Crystals that contain indium: band gap, volume per atom and density

I ran PBE+D3(BJ) calculations in Quantum ESPRESSO for 14 crystals that contain indium, and the table collects the resulting band gap, volume per atom and density. The mean atomic mass in the table follows from the formula alone, not from any calculation.

```
crystal            band gap (eV)  volume per atom (Å³)  mean atomic mass (u)  density (g/cm³)
AlInP2 (P-4m2)               1.6                 22.73                  50.9            3.720
NaInSe2 (R-3m)               1.0                 23.62                  73.9            5.199
Al2GaIn3Se6 (Cm)             1.0                 23.73                  78.5            5.494
GaInS2 (P6_3mc)              1.0                 23.73                  62.2            4.350
InBi3Se3S3 (R3m)             0.5                 25.97                 107.5            6.874
InTe (P6_3/mmc)              0.2                 35.25                 121.2            5.710
InTe (rock salt)             0.0                 29.51                 121.2            6.820
In2Te3 (P3m1)                0.0                 36.39                 122.5            5.590
InCuI4 (P-3m1)               0.0                 31.40                 114.3            6.045
InAuAsI (P3m1)               0.0                 29.28                 128.4            7.283
MgIn3 (P4/mmm)               0.0                 24.23                  92.2            6.319
InS (NiAs type)              0.0                 22.19                  73.4            5.494
Ca2LiIn (Heusler)            0.0                 27.39                  50.5            3.060
InN (WC type)                0.0                 13.14                  64.4            8.137
```

The largest volume per atom in the table belongs to In2Te3, at 36.39 Å³, and the smallest to InN, at 13.14 Å³. The mean atomic mass and the volume per atom largely move in step: the higher the one, the larger the other, as a rule. The tendency does not hold for NaInSe2 compared with Ca2LiIn. Although the mean atomic mass of NaInSe2 is higher (73.9 u against 50.5 u), its volume per atom, 23.62 Å³, is smaller than the 27.39 Å³ of Ca2LiIn. Averaging the volume per atom gives 33.72 Å³ for the 3 crystals that contain tellurium and 24.31 Å³ for all the others. Measured band gaps are usually larger than those calculated with PBE+D3(BJ).